# Shear modulus and transverse speed of sound of crystals that contain titanium

For 14 crystals that contain titanium, the shear modulus and transverse speed of sound below were computed with PBEsol using VASP.

```
crystal        structure  shear modulus (GPa)  transverse speed of sound (km/s)
Ti2FeCo          Heusler                77.48                             3.332
TiO2                Pa-3               107.01                             4.795
BaTiS3               R3m                34.78                             2.851
TiAlCo2           P4/mmm                94.20                             3.752
TiWN              I4_1md               130.92                             3.363
TiFeTe      half-Heusler                80.91                             3.211
BaSrHfTiO6           I-4               101.23                             3.809
ScTiRu2           P4/mmm                90.45                             3.320
TiGa3N4            Pm-3m               114.17                             4.109
TiCdN2             I-42d                46.09                             2.841
TiRh7              Fm-3m               164.89                             3.749
Ti2NiRh           P4/mmm                49.97                             2.535
TiAlAg              P3m1                36.77                             2.428
TiCu           CsCl type                42.82                             2.551
```

The transverse speed of sound mostly rises with the shear modulus: a higher shear modulus tends to come with a higher transverse speed of sound. The trend fails for TiWN against BaSrHfTiO6. With the higher shear modulus (130.92 GPa against 101.23 GPa), TiWN has the lower transverse speed of sound (3.363 km/s against 3.809 km/s). Of all entries, TiRh7 has the highest shear modulus, at 164.89 GPa, while BaTiS3 has the lowest, at 34.78 GPa.